Below are the outward shift of the neighbours, maximum shift of a host atom, density of states near the Fermi level and defect formation energy of 7 point defects in crystals that contain boron. They come from PBEsol calculations in VASP.

| crystal | crystal structure | defect | mean outward shift of neighbours (Å) | max. shift of a host atom (Å) | DOS within 0.4 eV of the Fermi level (states/eV per atom) | defect formation energy (eV) |
|---|---|---|---|---|---|---|
| WB2 | P6_3/mmc | B vacancy (site 2 of 3), cell of 47 atoms | -0.06 | 0.1 | 0.28 | -0.4 |
| AlPd6BBi | P-6 | Pd vacancy (8-fold site), cell of 26 atoms | -0.11 | 0.1 | 0.36 | 1.0 |
| VB2 | P6/mmm | B vacancy, cell of 23 atoms | -0.05 | 0.0 | 0.37 | 1.0 |
| Mg2AlB6 | P6/mmm | B vacancy (site 1 of 2), cell of 35 atoms | 0.11 | 0.1 | 0.18 | 2.6 |
| Cr3MoB4 | Amm2 | Cr vacancy (site 2 of 2), cell of 23 atoms | -0.03 | 0.0 | 0.55 | 2.7 |
| PtRh5B6 | R32 | Rh vacancy (site 1 of 2), cell of 23 atoms | 0.04 | 0.1 | 0.31 | 2.9 |
| ScTaB4 | Pmmm | Ta vacancy, cell of 23 atoms | 0.01 | 0.0 | 0.20 | 5.3 |

For outward shift of the neighbours, the B vacancy in Mg2AlB6 stands at the top with 0.11 Å. The Pd vacancy in AlPd6BBi stands at the bottom with -0.11 Å. Defect formation energy and outward shift of the neighbours mostly rise together. A higher defect formation energy usually comes with a larger outward shift of the neighbours. The Ta vacancy in ScTaB4 and the B vacancy in Mg2AlB6 go against this trend. The defect formation energy of the Ta vacancy in ScTaB4 is higher (5.3 eV against 2.6 eV). Yet its outward shift of the neighbours is smaller: 0.01 Å against 0.11 Å. The energies are for neutral defects. Atoms are taken from or given to the pure elements.